**Point defects in crystals that contain potassium: maximum shift of a host atom, outward shift of the neighbours and defect formation energy**

Calculations with SevenNet-l3i5 in SevenNet provided the maximum shift of a host atom, outward shift of the neighbours and defect formation energy of the 7 point defects in crystals that contain potassium in the table.

```
crystal   crystal structure                                      defect  max. shift of a host atom (Å)  mean outward shift of neighbours (Å)  defect formation energy (eV)
KFeSe2                 C2/c                Fe vacancy, cell of 31 atoms                          0.671                                -0.153                         1.299
KNbO3                  P4mm                 K vacancy, cell of 29 atoms                          0.104                                 0.026                         4.052
KNaTiO3                C2/c                 K vacancy, cell of 35 atoms                          0.175                                 0.126                         3.010
K2Na3F5                R-3m   F vacancy (site 2 of 3), cell of 29 atoms                          0.196                                 0.157                         5.023
CsK3Cl4               Pm-3m  Cl vacancy (next to 6 K), cell of 31 atoms                          0.169                                 0.169                         2.657
KAlF4                P4/mbm                 K vacancy, cell of 23 atoms                          0.249                                 0.233                         5.326
K2TaNbO6               P4mm  O vacancy (next to 1 Ta), cell of 29 atoms                          0.236                                 0.236                         5.250
```

The largest outward shift of the neighbours in the table is found for the O vacancy in K2TaNbO6, with 0.236 Å. The smallest outward shift of the neighbours is that of the Fe vacancy in KFeSe2, with -0.153 Å. For most pairs of crystals in the table, the one with the higher defect formation energy also has the larger outward shift of the neighbours. Although the defect formation energy of the K vacancy in KNbO3 (4.052 eV) is higher than that of the Cl vacancy in CsK3Cl4 (2.657 eV), the outward shift of the neighbours of the K vacancy in KNbO3 (0.026 Å) is smaller than that of the Cl vacancy in CsK3Cl4 (0.169 Å).

Energies are reported for neutral defects, with atoms added or removed relative to the pure elements.